The transverse speed of sound, elastic constant C13 and mean nearest-neighbour distance of crystals of space group I-42m

The following table holds results for 15 crystals of space group I-42m, namely their transverse speed of sound, elastic constant C13 and mean nearest-neighbour distance. These were computed with PET-OMat-S in UPET.

| crystal | transverse speed of sound (km/s) | C13 (GPa) | mean nearest-neighbour distance (Å) |
|---|---|---|---|
| NaGa2CuTe4 | 1.540 | 28 | 2.68 |
| In4As3P | 2.298 | 38 | 2.63 |
| Li3NbO4 | 3.289 | 46 | 1.93 |
| AlAgHg2S4 | 1.795 | 48 | 2.40 |
| Li3VO4 | 3.881 | 49 | 1.84 |
| BeAl2SiAs4 | 3.527 | 49 | 2.36 |
| InCd2CuS4 | 2.144 | 50 | 2.42 |
| Mg2AlCuS4 | 3.109 | 54 | 2.33 |
| Zn2AlAgS4 | 2.618 | 55 | 2.33 |
| BeAl2SiP4 | 4.897 | 59 | 2.26 |
| TiCoCu2Se4 | 1.534 | 62 | 2.42 |
| BeHg3O4 | 1.363 | 90 | 1.91 |
| Mg3BeO4 | 5.015 | 104 | 1.81 |
| CaBe3O4 | 3.688 | 130 | 1.75 |
| BeAl2SiN4 | 6.663 | 144 | 1.81 |

Of the crystals in the table, BeAl2SiN4 has the highest elastic constant C13, at 144 GPa, and NaGa2CuTe4 has the lowest, at 28 GPa. Across most of the table, the crystals with a larger mean nearest-neighbour distance are the ones with a lower elastic constant C13.

This does not hold for TiCoCu2Se4 and Li3NbO4. Although TiCoCu2Se4 has the larger mean nearest-neighbour distance of the two (2.42 Å against 1.93 Å), its elastic constant C13 is higher, at 62 GPa against 46 GPa. Another case that does not follow the tendency is Zn2AlAgS4 compared with Li3VO4. With 2.33 Å, Zn2AlAgS4 has the larger mean nearest-neighbour distance of the two, against 1.84 Å for Li3VO4, but its elastic constant C13 of 55 GPa is higher than the 49 GPa found for Li3VO4. Taken together, the 6 crystals in the table that contain beryllium have a mean elastic constant C13 of 96 GPa. For the other crystals, the mean is 48 GPa. The crystals Li3VO4 and BeAl2SiN4 have nearly the same mean nearest-neighbour distance, 1.84 Å and 1.81 Å, but clearly different values of the elastic constant C13, 49 GPa and 144 GPa.